We have now calculated the maximum zone-centre phonon frequency without LO shift and elastic constant C12 for 10 crystals that contain germanium, using MACE-MPA-0 in MACE, and the results are collected in the table.

```
crystal    structure  max. phonon at Γ, no LO shift (cm⁻¹)  C12 (GPa)
BaIrGe        P4/nmm                                 186.8       17.2
GeSnTeS          R3m                                 199.4       24.3
Si3Ge4Pb       P-4m2                                 305.5       30.3
Ge3Sn          P-6m2                                 250.8       46.0
ZnGeAsP         P3m1                                 351.5       55.1
Co3PtGeS2       R-3m                                 351.8       82.1
Fe4Si3Ge          R3                                 367.5      103.0
VWSi2Ge2        P4mm                                 310.3      116.6
TaWSi2Ge2       P4mm                                 304.9      129.2
ZrSi2GeO8      I-42m                                 844.5      167.6
```

The maximum zone-centre phonon frequency without LO shift is highest for ZrSi2GeO8 and lowest for BaIrGe, with values of 844.5 cm⁻¹ and 186.8 cm⁻¹. As a rough rule here, the higher the maximum zone-centre phonon frequency without LO shift, the higher the elastic constant C12. Compare ZnGeAsP with TaWSi2Ge2. The maximum zone-centre phonon frequency without LO shift is higher for ZnGeAsP (351.5 cm⁻¹ against 304.9 cm⁻¹), but the elastic constant C12 of ZnGeAsP is lower (55.1 GPa against 129.2 GPa). A further exception is Co3PtGeS2 compared with VWSi2Ge2. Although the maximum zone-centre phonon frequency without LO shift of Co3PtGeS2 is higher (351.8 cm⁻¹ versus 310.3 cm⁻¹), its elastic constant C12 is lower (82.1 GPa versus 116.6 GPa). With a maximum zone-centre phonon frequency without LO shift of 305.5 cm⁻¹ for Si3Ge4Pb and 310.3 cm⁻¹ for VWSi2Ge2, the two are close, yet the elastic constant C12 is 30.3 GPa for Si3Ge4Pb and 116.6 GPa for VWSi2Ge2. Averaged over the 5 crystals that contain silicon, the maximum zone-centre phonon frequency without LO shift is 426.5 cm⁻¹. The other crystals average 268.1 cm⁻¹.

Keep in mind that these results say nothing about whether every crystal here can actually be made. Some exist only on paper.